The table below lists the distance to the site's neighbours, maximum atomic spin moment and gap between filled and empty levels of 7 vanadium-doped crystals that contain oxygen, as calculated with r2SCAN in the unnamed plane-wave code.

```
crystal    crystal structure                     defect  mean distance to neighbours (Å)  max. spin moment of an atom (μB)  gap between filled and empty levels (eV)
MgO                rock salt  V-doped, cell of 54 atoms                            2.140                             2.366                                      2.08
NiO                     R-3m  V-doped, cell of 52 atoms                            2.118                             2.281                                      0.22
MgCdSn2O6                 R3  V-doped, cell of 40 atoms                            1.973                             0.786                                      0.78
Sr2SnO4                 Cmce  V-doped, cell of 28 atoms                            1.950                             0.851                                      0.94
MgZnSi2O6                 R3  V-doped, cell of 40 atoms                            1.913                             0.798                                      1.00
PbTiO3                  P4mm  V-doped, cell of 40 atoms                            1.904                             0.751                                      1.24
ZrTiPb2O6               P4mm  V-doped, cell of 40 atoms                            1.672                             0.698                                      1.32
```

The maximum atomic spin moment is largest for V-doped MgO, which reaches 2.366 μB, and smallest for V-doped ZrTiPb2O6, which has 0.698 μB. A general tendency may be observed here: the larger the maximum atomic spin moment, the larger, as a rule, the distance to the site's neighbours. One exception is V-doped Sr2SnO4. Its maximum atomic spin moment of 0.851 μB exceeds the 0.786 μB of V-doped MgCdSn2O6, while its distance to the site's neighbours, at 1.950 Å, is smaller than that of V-doped MgCdSn2O6, at 1.973 Å.